Crystals that contain arsenic, minimum direct gaps

Listed below are the minimum direct gaps of 18 crystals that contain arsenic, as calculated with r2SCAN+D3(BJ) in GPAW. All calculations start from structures relaxed beforehand with r2SCAN. No calculation is involved in the mean atomic mass. It is fixed by the formula.

```
crystal              mean atomic mass (u)  minimum direct gap (eV)
Ga2AsP (P-4m2)                         61                    1.606
Al2InSbAs2 (Imm2)                      73                    0.903
Al5As2P3 (C2)                          38                    2.242
BAs (zinc blende)                      43                    3.451
Ga5As2P3 (C2)                          59                    1.836
Ga3InAs4 (Amm2)                        78                    0.431
Al6AsP5 (Cm)                           33                    2.207
AlAs (zinc blende)                     51                    2.647
Ga6AsP5 (Cm)                           54                    1.868
BaAs (P-6m2)                          106                    1.069
Al4As3P (Pmm2)                         45                    1.773
Ga2AsP (R3m)                           61                    1.500
Al2BAsP2 (I-4m2)                       34                    1.120
GaAs (zinc blende)                     72                    1.013
AlIn2As3 (I-4m2)                       80                    0.783
Ga5As3P2 (Imm2)                        64                    1.517
CsHgAs3O6 (R3)                         59                    2.310
SrAl2As2 (P6_3/mmc)                    58                    1.211
```

BAs has the largest minimum direct gap of all entries (3.451 eV), while Ga3InAs4 has the smallest (0.431 eV). In most cases, the crystal with the larger minimum direct gap has the lower mean atomic mass. This does not hold for CsHgAs3O6 and Al2BAsP2. The minimum direct gap of CsHgAs3O6 is larger (2.310 eV against 1.120 eV), but its mean atomic mass of 59 u is higher than the 34 u of Al2BAsP2. Splitting the table helps here: the 3 crystals that contain indium have an average minimum direct gap of 0.706 eV, the other crystals one of 1.825 eV. The series BAs 3.451 eV, AlAs 2.647 eV, GaAs 1.013 eV shows a steady drop in the minimum direct gap as the element moves down the group.